### Calculated band gaps of crystals of three elements

Table 1 gives calculated values of band gaps for 12 crystals of three elements. The calculations used B3LYP and were run in VASP 6.6.1. All calculations start from structures that had been relaxed with r2SCAN. The column of mean atomic masses is derived from the formulas, not from the calculations.

| crystal | structure | mean atomic mass (u) | band gap (eV) |
|---|---|---|---|
| TiSi3O8 | Pmmm | 22 | 2.99 |
| TiSiO4 | Cmc2_1 | 23 | 6.05 |
| KTcO4 | I4_1/a | 33 | 5.09 |
| ScNbO4 | P-4m2 | 34 | 3.65 |
| RbClO3 | R3m | 34 | 7.31 |
| Nb2MoO8 | Cmm2 | 37 | 2.80 |
| ScInO3 | R3m | 42 | 4.12 |
| Mg2TeS | Cm | 52 | 3.85 |
| LuNbO4 | P-4m2 | 55 | 3.34 |
| Cs7KF8 | Fm-3m | 70 | 7.51 |
| NbFeSb | half-Heusler | 90 | 1.66 |
| Ba3SeS2 | P-3m1 | 93 | 3.40 |

Across the table, the band gap is largest for Cs7KF8 and smallest for NbFeSb. The two values are 7.51 eV and 1.66 eV. No systematic trend links the mean atomic mass to the band gap in this set. The 4 crystals that contain niobium have a mean band gap of 2.86 eV. The remaining crystals average 5.04 eV.